### Crystals of two elements: band gaps

For 12 crystals of two elements we calculated the band gaps with LDA in Elk, and the table collects those values. We took the structures as relaxed with rev-vdW-DF2 and then ran the calculations on them. The mean atomic mass is set by the formula alone, and the calculations don't enter into it. Measured band gaps are usually larger than those calculated with LDA.

| crystal | mean atomic mass (u) | band gap (eV) |
|---|---|---|
| BN (P-6m2) | 12 | 4.15 |
| SiC (zinc blende) | 20 | 1.33 |
| AlN (P-6m2) | 20 | 1.77 |
| MgCl2 (CdI2 type) | 32 | 5.10 |
| ZnO (rock salt) | 41 | 0.80 |
| GaN (P-6m2) | 42 | 1.25 |
| FeCl2 (CdI2 type) | 42 | 0.00 |
| BAs (P-6m2) | 43 | 0.52 |
| ZnS (rock salt) | 49 | 0.00 |
| SiGe2 (I4/mmm) | 58 | 0.00 |
| NiSe (NiAs type) | 69 | 0.00 |
| MoTe2 (CdI2 type) | 117 | 0.00 |

A crystal with a larger band gap here usually has a lower mean atomic mass, though it isn't a strict rule. Against the trend, MgCl2 has a larger band gap than SiC, 5.10 eV against 1.33 eV, and a mean atomic mass that is higher, 32 u against 20 u. Now follow one series down a group of the periodic table: BN 4.15 eV, AlN 1.77 eV, GaN 1.25 eV. The band gap goes down at each step.